Calculated volume per atom and density of crystals that contain selenium

Using revPBE+D3(BJ) as implemented in the unnamed code, the volume per atom and density were calculated for 8 crystals that contain selenium. The results are shown below. The mean atomic mass is not a result of the calculations. It follows directly from the chemical formula.

| crystal | structure | volume per atom (Å³) | mean atomic mass (u) | density (g/cm³) |
|---|---|---|---|---|
| GaSe | P6_3/mmc | 24.0 | 74 | 5.153 |
| CdSe | wurtzite | 28.2 | 96 | 5.625 |
| ZrSe2 | CdI2 type | 23.5 | 83 | 5.876 |
| SnSe2 | P3m1 | 25.6 | 92 | 5.987 |
| SnSe2 | CdI2 type | 24.8 | 92 | 6.182 |
| SnSe | Pnma | 25.7 | 99 | 6.394 |
| LaSe | rock salt | 27.1 | 109 | 6.670 |
| PbSe | rock salt | 28.5 | 143 | 8.331 |

Looking down the volume per atom column, the largest value belongs to PbSe (28.5 Å³) and the smallest to ZrSe2 (23.5 Å³). As a rule, the volume per atom and the mean atomic mass rise together here, although the rule need not hold for every pair. Check GaSe and ZrSe2 for yourself. GaSe has the larger volume per atom (24.0 Å³, against 23.5 Å³ for ZrSe2), yet its mean atomic mass (74 u) is lower than that of ZrSe2 (83 u).